For 8 point defects in crystals that contain sulfur I computed the defect formation energy and outward shift of the neighbours with r2SCAN+D3(BJ) in VASP, and the results are collected in the table below.

\begin{tabular}{lrrrr}
\hline
crystal & crystal structure & defect & defect formation energy (eV) & mean outward shift of neighbours (Å) \\
\hline
Zn3In2S6 & P3m1 & In vacancy (6-fold site), cell of 32 atoms & 5.45 & -0.06 \\
W2Se3S & Pmn2\_1 & S-on-W antisite (next to 6 Se), cell of 24 atoms & 4.99 & 0.04 \\
ZrTi2S6 & P-3m1 & Zr-on-Ti antisite, cell of 36 atoms & -0.83 & 0.09 \\
NbMoSe2S2 & P3m1 & Se vacancy (next to 3 Nb), cell of 23 atoms & 2.19 & 0.15 \\
Hf2TeSe2S & P3m1 & Se-on-S antisite, cell of 24 atoms & 0.37 & 0.04 \\
MoSeS & P-3m1 & Mo vacancy (next to 6 Se), cell of 35 atoms & 5.73 & -0.03 \\
ZnIn2S4 & R3m & In-on-Zn antisite, cell of 28 atoms & 0.21 & 0.10 \\
WS2 & P6\_3/mmc & S-on-W antisite, cell of 24 atoms & 7.61 & 0.02 \\
\hline
\end{tabular}

There is a general tendency for the defect formation energy to be lower where the outward shift of the neighbours is larger, with some exceptions. One pair that goes against the trend is the Se vacancy in NbMoSe2S2 and the Zr-on-Ti antisite in ZrTi2S6. The outward shift of the neighbours is 0.15 Å for the Se vacancy in NbMoSe2S2 and 0.09 Å for the Zr-on-Ti antisite in ZrTi2S6, while the defect formation energy is 2.19 eV and -0.83 eV, so the defect formation energy of the Se vacancy in NbMoSe2S2 is higher despite its larger outward shift of the neighbours. The S-on-W antisite in WS2 has the highest defect formation energy in the table at 7.61 eV, while the Zr-on-Ti antisite in ZrTi2S6 has the lowest at -0.83 eV. These are neutral defects, and the energies assume that atoms are exchanged with the pure elements.